Values of band gap and electron affinity were calculated for 11 films that contain aluminium using PBE in SIESTA and are tabulated here. Before the present calculations, each structure was relaxed with r2SCAN.

```
crystal            crystal structure    film  band gap (eV)  electron affinity (eV)
AlInP2(11-20)                    R3m   6.0 Å          0.667                     4.7
Al4GaSb4As(010)                   Cm   6.5 Å          0.186                     4.6
AlAs(110)                zinc blende  14.1 Å          0.911                     4.3
AlGaIn4As6(010)                   Cm  18.9 Å          0.631                     4.1
AlGaO3(010)                       Cc   8.4 Å          3.140                     3.9
AlGa2Sb2As(11-20)               P3m1   8.5 Å          0.881                     3.8
AlIn2SbAs2(010)                 Imm2   8.6 Å          0.815                     3.7
AlBN2(010)                        Cm   4.0 Å          1.046                     3.7
Al2AsP(110)                   Pmn2_1  13.6 Å          1.630                     3.7
LaScAl2O6(100)                  Imm2   8.0 Å          3.059                     3.0
ScAlO3(11-20)                    R3c   5.1 Å          3.573                     2.7
```

At 3.573 eV, the band gap of ScAlO3(11-20) is the largest in the set. The band gap of Al4GaSb4As(010), 0.186 eV, is the smallest. Crystals with a larger band gap tend to have a smaller electron affinity, though not without exception. AlGaO3(010) is an exception to this: its band gap is larger than that of AlIn2SbAs2(010) (3.140 eV against 0.815 eV), yet its electron affinity is larger (3.9 eV against 3.7 eV). Of the crystals listed, 3 contain oxygen. Their mean band gap is 3.257 eV, while the others average 0.846 eV.